The table lists the maximum atomic spin moment and maximum gap near the Fermi level of 6 chlorine vacancies, calculated with HSE06 in VASP. All crystal structures had previously been relaxed using PBE.

| crystal | crystal structure | defect | max. spin moment of an atom (μB) | max. gap near the Fermi level (eV) |
|---|---|---|---|---|
| Cs4TiGeCl12 | R-3m | Cl vacancy (next to 1 Ti), cell of 35 atoms | 0.897 | 2.0 |
| TlCl | rock salt | Cl vacancy, cell of 31 atoms | 0.040 | 2.2 |
| Na3ICl2 | P-3m1 | Cl vacancy, cell of 23 atoms | 0.012 | 2.2 |
| CsMgCl3 | P6_3/mmc | Cl vacancy, cell of 29 atoms | 0.048 | 4.1 |
| K4I3Cl | Pm-3m | Cl vacancy, cell of 31 atoms | 0.004 | 4.2 |
| K2NaCl3 | P-3m1 | Cl vacancy (next to 3 K and 3 Na), −1.2% biaxial strain in the (0001) plane, cell of 23 atoms | 0.011 | 4.7 |

Most crystals with a larger maximum atomic spin moment show a smaller maximum gap near the Fermi level. An exception appears when the Cl vacancy in CsMgCl3 is compared with the Cl vacancy in Na3ICl2. With a maximum atomic spin moment of 0.048 μB against 0.012 μB, the Cl vacancy in CsMgCl3 has the larger maximum atomic spin moment, while its maximum gap near the Fermi level (4.1 eV) is larger than that of the Cl vacancy in Na3ICl2 (2.2 eV).